**Crystals of three elements: effective electron mass, band gap and effective hole mass**

Using GPAW at the GLLB-SC level, we obtained the effective electron mass, band gap and effective hole mass of 8 crystals of three elements, as listed below. The crystal structures used here had previously been relaxed with r2SCAN. The column of mean atomic masses follows from the composition alone and required no calculation.

| crystal | electron mass (mₑ) | mean atomic mass (u) | band gap (eV) | hole mass (mₑ) |
|---|---|---|---|---|
| Zn5PbTe6 (P3m1) | 0.65 | 108.31 | 1.30 | 0.4 |
| BaHI (P4/nmm) | 0.48 | 88.41 | 5.06 | 0.8 |
| GaAgSe2 (I-42d) | 0.09 | 83.88 | 1.11 | 0.2 |
| Ba2NCl (R-3m) | 0.60 | 81.03 | 2.76 | 1.9 |
| SrSbH (R3m) | 0.38 | 70.13 | 1.15 | 0.3 |
| Hf2GeN4 (Imma) | 0.39 | 69.38 | 2.40 | 0.7 |
| Si3SnC2 (P321) | 0.41 | 37.83 | 1.44 | 0.3 |
| InBO3 (R-3c) | 0.46 | 34.73 | 5.25 | 1.6 |

At 1.9 mₑ, the effective hole mass of Ba2NCl is the largest in the table. That of GaAgSe2, 0.2 mₑ, is the smallest. With few exceptions, the effective hole mass is larger where the band gap is larger. One departure from this trend involves BaHI and Ba2NCl: although the band gap of BaHI is larger (5.06 eV versus 2.76 eV), its effective hole mass, 0.8 mₑ, is smaller than that of Ba2NCl, 1.9 mₑ.